Results for crystals that contain hafnium: band gaps

For 19 crystals that contain hafnium, the table gives the band gaps as we calculate them with mBJ, using VASP 6.6.1. All structures have already been relaxed with r2SCAN, and we use them as they are. The column of mean atomic masses needs no calculation, since the formula fixes it.

| crystal | structure | band gap (eV) | mean atomic mass (u) |
|---|---|---|---|
| HfGeSn2O8 | Pmmm | 3.0 | 51.4 |
| SrHfFe2O6 | R3 | 2.4 | 47.4 |
| Zr3HfO8 | C222 | 5.0 | 48.3 |
| HfGeO3 | cubic perovskite | 2.4 | 59.8 |
| HfSi2O6 | C222 | 7.9 | 36.7 |
| MgHfN2 | I4_1/amd | 2.0 | 57.7 |
| MgHfCdGeO6 | R3 | 5.0 | 48.4 |
| BaSrHf2O6 | P4/mmm | 5.1 | 67.8 |
| Hf2Al2O7 | C2/m | 5.7 | 47.5 |
| HfGe3O8 | Cmmm | 3.8 | 43.7 |
| Ba2ZrHfO6 | Fm-3m | 4.5 | 64.0 |
| SrHfO3 | P4/mbm | 5.3 | 62.8 |
| Sr2HfSnO6 | I4/m | 5.9 | 56.8 |
| HfO2 | fluorite | 5.8 | 70.2 |
| Hf3Ge3N8 | Pm | 2.4 | 61.8 |
| BaHfAl2O6 | R32 | 4.5 | 46.6 |
| Ba3HfSn2O9 | P4/mmm | 3.0 | 64.8 |
| BaCaHf2O6 | I-42m | 5.6 | 63.0 |
| Ba2HfTiO6 | Pmm2 | 3.2 | 59.7 |

HfSi2O6 has the largest band gap in the table, 7.9 eV, and MgHfN2 has the smallest band gap, 2.0 eV. Sorting by band gap leaves the mean atomic mass without a clear pattern. With almost equal band gap, 5.0 eV for MgHfCdGeO6 and 5.1 eV for BaSrHf2O6, the two crystals still differ clearly in mean atomic mass (48.4 u and 67.8 u). The mean band gap comes to 3.3 eV for the 5 crystals that contain germanium and to 4.7 eV for the others.